Point defects in crystals that contain carbon: maximum atomic spin moment and maximum gap near the Fermi level

Calculated values (HSE06, VASP) of the maximum atomic spin moment and maximum gap near the Fermi level for 9 point defects in crystals that contain carbon follow. Relaxation of the structures was done first, with r2SCAN.

| crystal | crystal structure | defect | max. spin moment of an atom (μB) | max. gap near the Fermi level (eV) |
|---|---|---|---|---|
| LiC | Immm | P-doped, cell of 32 atoms | 0.216 | 2.680 |
| MgCN2 | R-3m | close pair of Ge dopants, cell of 64 atoms | 0.548 | 1.732 |
| CsCuC2 | P4_2/mmc | P-doped, cell of 32 atoms | 0.266 | 1.670 |
| CdCO3 | R-3c | 25% B | 0.261 | 3.245 |
| CuBC4N4 | P-43m | Ga-doped, cell of 40 atoms | 0.147 | 3.458 |
| CuCSN | R3m | 25% Co | 1.847 | 2.873 |
| Sc4C3 | I-43d | Pb-doped, cell of 28 atoms | 0.122 | 0.713 |
| AgBC4N4 | P-43m | Se-doped, cell of 40 atoms | 0.403 | 2.971 |
| C | diamond | Be-doped, cell of 54 atoms | 0.315 | 3.598 |

The largest maximum atomic spin moment in the table belongs to CuCSN with 25% Co (1.847 μB), the smallest to Pb-doped Sc4C3 (0.122 μB). Sorting by maximum gap near the Fermi level gives no recognisable order in maximum atomic spin moment. The 4 crystals that contain nitrogen have a mean maximum atomic spin moment of 0.736 μB, the others one of 0.236 μB.